For 19 crystals of space group P2/m that contain nitrogen, we calculated the lattice parameter b, transverse speed of sound, lattice parameter a and longitudinal speed of sound with MACE-MPA-0, using MACE 0.3.16. The results are collected in the table below.

```
crystal      b (Å)  transverse speed of sound (km/s)  a (Å)  longitudinal speed of sound (km/s)
ScAlIn2N4     3.20                               4.1  5.538                               7.188
ZrTa2NbN4     3.16                               2.3  5.508                               6.012
YSc2InN4      3.31                               4.6  5.667                               7.638
Y6ScInN8      3.43                               4.3  5.946                               7.155
ZrTiV2N4      3.04                               4.2  5.157                               7.848
ZrHfTi2N4     3.14                               4.0  5.423                               7.209
TiCr2MoN4     2.96                               3.4  4.958                               6.920
Hf2TiCrN4     3.14                               3.2  5.234                               5.852
Y6ScAlN8      3.38                               4.3  5.874                               7.428
ZrTiCr2N4     3.08                               3.8  5.080                               7.364
ScAl2InN4     3.09                               4.9  5.295                               8.405
Zr2HfN3       3.24                               3.7  5.618                               6.804
Y2Sc2AlInN6   3.31                               4.4  5.710                               7.694
HfTi2N3       3.09                               4.1  5.339                               7.269
Y2GaInN4      3.39                               2.9  5.594                               5.737
GaInB2N4      3.32                               3.2  5.277                               6.456
Hf2TiWN4      3.16                               2.9  5.302                               5.759
TiMo3N4       2.85                               4.6  4.953                               8.558
Al2GaInN4     3.04                               4.5  5.261                               8.084
```

Among these crystals, Y6ScInN8 has the largest lattice parameter a, 5.946 Å, and TiMo3N4 the smallest, 4.953 Å. As a rule, though not without exceptions, the crystals with the larger lattice parameters b also show the larger lattice parameters a. GaInB2N4 runs against this trend. Its lattice parameter b is larger than that of ZrTa2NbN4 (3.32 Å against 3.16 Å), yet its lattice parameter a is smaller (5.277 Å against 5.508 Å). The same kind of deviation appears for Y2GaInN4 relative to Y2Sc2AlInN6, since Y2GaInN4 combines a larger lattice parameter b (3.39 Å, compared with 3.31 Å) with a smaller lattice parameter a (5.594 Å, compared with 5.710 Å). The 5 crystals that contain yttrium have a mean lattice parameter a of 5.758 Å, the others one of 5.282 Å.